Below are change in volume per atom and distance to the site's neighbours for 10 point defects in crystals that contain carbon. The values come from MACE-MPA-0 calculations run in MACE.

```
crystal,crystal structure,defect,change in volume (%),mean distance to neighbours (Å)
NbSiC2,P3m1,12.5% Ga,1.529,2.055
Si3GeSn2C4,P3m1,"N-doped, cell of 40 atoms",0.188,2.153
TiNbC,P3m1,"Zr-doped, cell of 27 atoms",1.434,2.262
Si3C,R-3m,"P-doped, cell of 32 atoms",5.529,2.299
ZrTaC2,R-3m,"Hf-doped, cell of 28 atoms",-0.342,2.311
Ti4C3N,Pm-3m,"P-doped, cell of 32 atoms",2.476,2.314
TaSiC2,P6_3mc,"As-doped, cell of 32 atoms",3.591,2.351
Zr2NbCN2,Imm2,10% O,0.273,2.364
In2CO,R3m,"P-doped, cell of 28 atoms",2.749,2.493
Nb2InC,P6_3/mmc,"Al-doped, cell of 32 atoms",-1.147,3.108
```

Of all entries, P-doped Si3C shows the largest change in volume per atom (5.529 %) and Al-doped Nb2InC the smallest (−1.147 %). Here the change in volume per atom varies without a clear connection to the distance to the site's neighbours. Similar distance to the site's neighbours does not mean similar change in volume per atom. For P-doped Si3C and Hf-doped ZrTaC2, the distance to the site's neighbours is 2.299 Å and 2.311 Å, the change in volume per atom 5.529 % and −0.342 %. Of the crystals listed, 4 contain niobium. For them the change in volume per atom averages 0.522 %. The remaining crystals average 2.365 %.